### Maximum atomic spin moments for crystals that contain manganese

Calculations with PBE in PySCF provided the maximum atomic spin moments for the 20 crystals that contain manganese in the following table. With PBEsol, the crystal structures had been relaxed prior to the calculations reported here. The column of mean atomic mass derives from the chemical formula rather than from the calculations.

\begin{tabular}{lrrr}
\hline
crystal & structure & mean atomic mass (u) & max. spin moment of an atom (μB) \\
\hline
MnPt3 & Cu3Au type & 160.04 & 4.1 \\
LuMn2Sb2 & P-3m1 & 105.67 & 4.0 \\
YbMn2Sb2 & P-3m1 & 105.29 & 4.2 \\
MnTe & NiAs type & 91.27 & 4.1 \\
MnFeNiPt & P4mm & 91.14 & 3.7 \\
YMn2Sb2 & P-3m1 & 88.46 & 4.0 \\
TaMnSi & P-62m & 87.99 & 0.8 \\
ScMn2Sb2 & P-3m1 & 79.67 & 4.0 \\
V3Mn3Sn2 & P-6m2 & 69.38 & 1.8 \\
MnFeNiPd & P4mm & 68.97 & 3.8 \\
Ba2MnWO6 & Fm-3m & 60.94 & 4.8 \\
NbMnSi & P-62m & 58.64 & 1.0 \\
MnNi3 & Cu3Au type & 57.75 & 3.4 \\
MnNi & CsCl type & 56.82 & 3.7 \\
BaSrMnWO6 & F-43m & 55.97 & 4.7 \\
Sr2MnWO6 & Fm-3m & 51.00 & 3.7 \\
MnSi & P2\_13 & 41.51 & 1.1 \\
Rb2MnF6 & Fm-3m & 37.76 & 2.8 \\
Na2MnF6 & Fm-3m & 23.88 & 2.8 \\
MnH4Cl2O2 & C2/m & 17.99 & 4.8 \\
\hline
\end{tabular}

Sorting the entries by maximum atomic spin moment gives no recognizable pattern in the mean atomic mass. Split by whether they contain silicon, the crystals give mean values of maximum atomic spin moment of 1.0 μB for the 3 that do and 3.8 μB for those that do not. Calculations of this kind do not show whether all of these crystals can be made. Some of them exist only on paper.